Calculations with MACE-MPA-0 in MACE 0.3.16 gave the Poisson's ratio and mean nearest-neighbour distance of the 12 crystals that contain palladium in this table.

| crystal | structure | Poisson's ratio | mean nearest-neighbour distance (Å) |
|---|---|---|---|
| Ga2Pd5Pt | I4/mmm | 0.347 | 2.788 |
| Ni2PdPtRu2Si3 | Amm2 | 0.338 | 2.335 |
| Fe2Ni9Pd | Cmmm | 0.305 | 2.486 |
| Ni2PdPtSiGe3 | Pm | 0.328 | 2.398 |
| Cu2AuPdSn2 | I4mm | 0.377 | 2.692 |
| FeCo2Pd2 | I4/mmm | 0.345 | 2.515 |
| Fe2CoNi4Pd | C2/m | 0.290 | 2.548 |
| Ni2PdRuGe4 | Pm | 0.331 | 2.431 |
| CoNi2PdSi8 | Cm | 0.386 | 2.339 |
| PdSeS | P2_13 | 0.353 | 2.348 |
| Zn2PdPtO4 | R-3m | 0.343 | 1.982 |
| ZrTi3Pd4Sn4 | P-43m | 0.340 | 2.691 |

The highest Poisson's ratio belongs to CoNi2PdSi8, at 0.386, and the lowest Poisson's ratio to Fe2CoNi4Pd, at 0.290. The Poisson's ratio gives no clear guide to the mean nearest-neighbour distance here.